**Crystals of space group Cmcm that contain sulfur: band gap and density**

The table below lists band gap and density for 7 crystals of space group Cmcm that contain sulfur, all calculated with LDA in CP2K 2026.2.

| crystal | band gap (eV) | density (g/cm³) |
|---|---|---|
| CoHS2 | 0.000 | 3.92 |
| TiHS2 | 0.000 | 3.29 |
| Sn3SO6 | 2.344 | 4.95 |
| CaSO4 | 6.049 | 3.09 |
| NiHS2 | 0.000 | 3.83 |
| Ge3SO6 | 2.590 | 4.07 |
| CuBiSCl2 | 0.489 | 6.13 |

Among the 3 crystals that contain oxygen, the band gap averages 3.661 eV. The remaining crystals average 0.122 eV. Sorting the table by band gap does not bring the densities into any clear order.